The table lists gap between filled and empty levels and outward shift of the neighbours for 6 point defects in crystals that contain antimony. I calculated every value with rev-vdW-DF2, running CP2K 2026.2.

| crystal | crystal structure | defect | gap between filled and empty levels (eV) | mean outward shift of neighbours (Å) |
|---|---|---|---|---|
| Ge2Sb2Te5 | P-3m1 | Ge-on-Sb antisite, cell of 36 atoms | 0.000 | 0.0 |
| K2Sb4S7 | C2/c | S vacancy (site 1 of 4), cell of 25 atoms | 0.826 | -0.3 |
| Ge2Sb2Se5 | – | Sb-on-Ge antisite, sheet, cell of 36 atoms | 0.000 | 0.1 |
| GeSb2Se4 | R3m | Ge vacancy, cell of 27 atoms | 0.000 | 0.0 |
| SnSb2Te4 | R-3m | Te vacancy (3-fold site), cell of 27 atoms | 0.269 | -0.1 |
| LiSbTe2 | P-3m1 | Te vacancy, cell of 35 atoms | 0.436 | 0.0 |

There is a tendency for a larger outward shift of the neighbours to come with a smaller gap between filled and empty levels. Compare the Te vacancy in LiSbTe2 with the Te vacancy in SnSb2Te4. The outward shift of the neighbours of the Te vacancy in LiSbTe2 is larger (0.0 Å against -0.1 Å), and still its gap between filled and empty levels of 0.436 eV is larger than that of the Te vacancy in SnSb2Te4, which is 0.269 eV. The 3 crystals that contain germanium have a mean gap between filled and empty levels of 0.000 eV, and the others one of 0.510 eV.